The table below lists the change in volume per atom and distance to the site's neighbours of 10 point defects in crystals that contain silicon, all calculated with MACE-MPA-0 in MACE.

| crystal | crystal structure | defect | change in volume (%) | mean distance to neighbours (Å) |
|---|---|---|---|---|
| CaSi2 | R-3m | 6.25% Al | 1.23 | 2.415 |
| SiGe2Sn | P3m1 | 25% As, +2% biaxial strain in the (0001) plane | 0.28 | 2.630 |
| Si | I4_1/amd | Pb-doped, cell of 32 atoms | 6.51 | 3.114 |
| Ge2SiN4 | Pm | 6.25% O | 0.83 | 1.934 |
| Co3IrSi4 | R3 | 16.7% Ni | 0.40 | 2.581 |
| TaSiC2 | P3m1 | P-doped, cell of 48 atoms | 1.82 | 2.198 |
| Si3Ge | Cm | 16.7% P | -2.86 | 2.396 |
| ZnSiN2 | P3m1 | Mg-doped, cell of 36 atoms | 0.18 | 2.022 |
| SiGe3O8 | Cmmm | Sb-doped, cell of 24 atoms | 5.20 | 2.002 |
| Si2GeN4 | P2_1/m | 6.25% C | 1.10 | 1.810 |

- If you compare the change in volume per atom with the distance to the site's neighbours, you will not find a consistent pattern in this table.
- Of all the crystals here, Pb-doped Si has the largest distance to the site's neighbours (3.114 Å), while Si2GeN4 with 6.25% C has the smallest (1.810 Å).
- For the 3 crystals in the table that contain nitrogen, the distance to the site's neighbours averages 1.922 Å. The other crystals have a mean distance to the site's neighbours of 2.477 Å.